# Calculated density of states near the Fermi level and work function for films that contain titanium

Below are the density of states near the Fermi level and work function of 8 films that contain titanium. Every value was computed with r2SCAN+SOC using the unnamed code. Before these calculations, all structures had been relaxed using r2SCAN.

| crystal | crystal structure | film | DOS within 0.2 eV of the Fermi level (states/eV per atom) | work function (eV) |
|---|---|---|---|---|
| Hf2TiC3(110) | I4/mmm | 11.3 Å | 0.1 | 4.200 |
| TiGa3(111) | Cu3Au type | 11.4 Å | 0.3 | 4.317 |
| Ti4AlRu5(101) | P4/mmm | 11.9 Å | 0.4 | 3.550 |
| ZrHfTiN3(010) | Imm2 | 8.9 Å | 0.4 | 2.154 |
| ZrTiN2(110) | P4/mmm | 4.4 Å | 0.5 | 2.468 |
| TiAl5Ru6(010) | Cmmm | 19.0 Å | 0.8 | 4.725 |
| TiSe(11-20) | NiAs type | 8.4 Å | 0.8 | 3.814 |
| Ti2Pd(101) | I4/mmm | 5.9 Å | 1.2 | 3.488 |

Set against each other, the density of states near the Fermi level and the work function of these crystals show no clear connection. The density of states near the Fermi level ranges from 0.1 states/eV per atom for Hf2TiC3(110) up to 1.2 states/eV per atom for Ti2Pd(101).